This memo covers 6 films that contain aluminium. For each one the table gives the band gap, electron affinity and ionisation energy, calculated with r2SCAN+rVV10 in the unnamed plane-wave code. The geometries come from an earlier relaxation with r2SCAN.

```
crystal,crystal structure,film,band gap (eV),electron affinity (eV),ionisation energy (eV)
Al2Ga2AsP3(010),Cm,5.9 Å,0.7,5.00,5.713
Al2In3As5(11-20),R3m,6.3 Å,0.7,4.64,5.367
AlGa2InSb4(11-20),R3m,11.0 Å,0.8,4.05,4.837
AlInP2(11-20),R3m,9.9 Å,1.4,4.30,5.664
Al2GaIn2As5(11-20),R3m,8.3 Å,1.5,3.94,5.394
AlGaO3(010),Cc,8.4 Å,3.7,3.73,7.405
```

Averaged over the 3 crystals that contain arsenic, the band gap is 1.0 eV, against 2.0 eV for the rest. Sorting the table by electron affinity puts most crystals in roughly the reverse order by band gap, so a larger electron affinity usually means a smaller band gap. I find that AlInP2(11-20) and AlGa2InSb4(11-20) break the tendency. AlInP2(11-20) has the larger electron affinity (4.30 eV to 4.05 eV), while its band gap, 1.4 eV, is larger than that of AlGa2InSb4(11-20), 0.8 eV.